## Crystals of space group I4/mmm: effective electron mass, formation energy and effective hole mass

This entry records effective electron mass, formation energy and effective hole mass for 14 crystals of space group I4/mmm. None of the values are measured: each comes from a PBE+D3(BJ) calculation in VASP.

| crystal | electron mass (mₑ) | formation energy (eV/atom) | hole mass (mₑ) |
|---|---|---|---|
| Sr3Ga2Cl2O5 | 0.3 | -2.491 | 1.5 |
| Mg4AsI5 | 0.3 | -1.010 | 0.6 |
| Ca3Ga2Cl2O5 | 0.4 | -2.460 | 1.4 |
| Ca4BiI5 | 0.4 | -1.595 | 0.5 |
| Ca4SbI5 | 0.4 | -1.639 | 0.6 |
| Mg3Ga2Cl2O5 | 0.4 | -1.863 | 1.3 |
| Ca4AsI5 | 0.4 | -1.693 | 0.7 |
| Ca4PI5 | 0.4 | -1.691 | 0.8 |
| Nb2PbBi2O9 | 0.4 | -2.035 | 0.9 |
| Rb2CdI4 | 0.5 | -1.332 | 1.4 |
| Nb2PbAs2O9 | 0.5 | -1.813 | 2.0 |
| Nb2PbSb2O9 | 0.5 | -1.970 | 0.8 |
| Rb2CdCl4 | 0.5 | -1.729 | 0.8 |
| Na2Tl2Br2O | 0.6 | -1.064 | 0.6 |

Formation energy runs from -2.491 eV/atom for Sr3Ga2Cl2O5 up to -1.010 eV/atom for Mg4AsI5. Taken across the table, the crystals with the higher formation energy mostly show the smaller effective hole mass. Compare Rb2CdI4 and Nb2PbSb2O9. Although Rb2CdI4 has the higher formation energy (-1.332 eV/atom, with -1.970 eV/atom for Nb2PbSb2O9), its effective hole mass is larger, at 1.4 mₑ against 0.8 mₑ. Taking only the 3 crystals that contain gallium gives a mean formation energy of -2.271 eV/atom. The rest of the table gives -1.597 eV/atom. Replacing one element by its heavier neighbour in the same group does not shift the formation energy consistently one way, as Ca4PI5 -1.691 eV/atom, Ca4AsI5 -1.693 eV/atom, Ca4SbI5 -1.639 eV/atom, Ca4BiI5 -1.595 eV/atom shows. Whether every crystal here can actually be made is not something these calculations tell us. Some are known only on paper.